Results for crystals that contain zirconium: shear modulus, volume per atom and formation energy

For 19 crystals that contain zirconium, the table lists shear modulus, volume per atom and formation energy. These are calculated values, obtained with MACE-MPA-0 in MACE.

| crystal | shear modulus (GPa) | volume per atom (Å³) | formation energy (eV/atom) |
|---|---|---|---|
| Zr4CoAg (I422) | 17 | 20.0 | -0.06 |
| ZrHfTi2Se8 (Pm) | 26 | 22.4 | -1.09 |
| ZrVCu6 (Pmm2) | 45 | 13.6 | 0.00 |
| SrZrSeO2 (P4/mmm) | 51 | 19.5 | -2.59 |
| Zr3Al3Cu2Pd (P-62m) | 54 | 17.2 | -0.55 |
| Zr5SnN8 (R-3m) | 56 | 13.8 | -1.15 |
| BaZrHfSnO6 (R3m) | 59 | 15.2 | -3.04 |
| Ba2ZrTaO6 (Fm-3m) | 75 | 14.8 | -3.19 |
| ZrNbNi4Si4 (Cmmm) | 82 | 13.3 | -0.70 |
| ZrHfSiGeO8 (I-4m2) | 85 | 11.6 | -3.01 |
| Zr2TiVSi8 (P2) | 89 | 14.9 | -0.47 |
| Zr2HfNb2O10 (R-3m) | 90 | 11.0 | -3.09 |
| BaSrZrGeO6 (F-43m) | 93 | 13.3 | -2.88 |
| Zr4AlN3 (P6_3/mmc) | 96 | 14.4 | -1.39 |
| Zr2TiSiO8 (Cmmm) | 98 | 11.2 | -3.12 |
| ZrMoN2 (P-3m1) | 110 | 11.4 | -0.74 |
| ZrHfTi2N4 (Pmmm) | 131 | 10.9 | -1.73 |
| ZrHfTi2N4 (Cccm) | 132 | 10.8 | -1.75 |
| ZrTi4N5 (Immm) | 139 | 10.2 | -1.73 |

The shear modulus is highest for ZrTi4N5, at 139 GPa, and lowest for Zr4CoAg, at 17 GPa. If you compare two crystals, the one with the higher shear modulus usually has the smaller volume per atom. BaZrHfSnO6 has a higher shear modulus than ZrVCu6 (59 GPa against 45 GPa), but its volume per atom, 15.2 Å³, is larger than that of ZrVCu6, 13.6 Å³. Averaged over the 6 crystals that contain nitrogen, the shear modulus is 111 GPa. For the others it is 66 GPa.